**Results for films with (001) faces that contain oxygen: surface energy, mean nearest-neighbour distance, electron affinity and ionisation energy**

The table below lists the surface energy, mean nearest-neighbour distance, electron affinity and ionisation energy of 6 films with (001) faces that contain oxygen, all calculated with PBEsol in the unnamed plane-wave code.

| crystal | crystal structure | film | surface energy (J/m²) | mean nearest-neighbour distance (Å) | electron affinity (eV) | ionisation energy (eV) |
|---|---|---|---|---|---|---|
| Ti3O5(001) | Cmcm | 5.0 Å | 1.01 | 1.850 | 3.95 | 4.74 |
| LiNbO3(001) | C2/c | 4.9 Å | 1.64 | 1.851 | 3.38 | 6.32 |
| SnSiO4(001) | P-42_1m | 11.9 Å | 2.52 | 1.852 | 5.14 | 5.21 |
| RuWO4(001) | P-42_1m | 17.0 Å | 1.92 | 1.898 | 5.22 | 5.32 |
| Na2LiNi3O6(001) | P-1 | 6.2 Å | 0.50 | 1.966 | 3.35 | 3.44 |
| LaScO3(001) | Pnma | 5.6 Å | 1.21 | 2.084 | 2.13 | 5.61 |

Crystals with a higher surface energy mostly had a larger electron affinity as well. Against this tendency, the electron affinity of LiNbO3(001) (3.38 eV) was smaller than that of Ti3O5(001) (3.95 eV), even though LiNbO3(001) had the higher surface energy (1.64 J/m² against 1.01 J/m²). At the top of the range for surface energy stood SnSiO4(001) with 2.52 J/m², and at the bottom stood Na2LiNi3O6(001) with 0.50 J/m².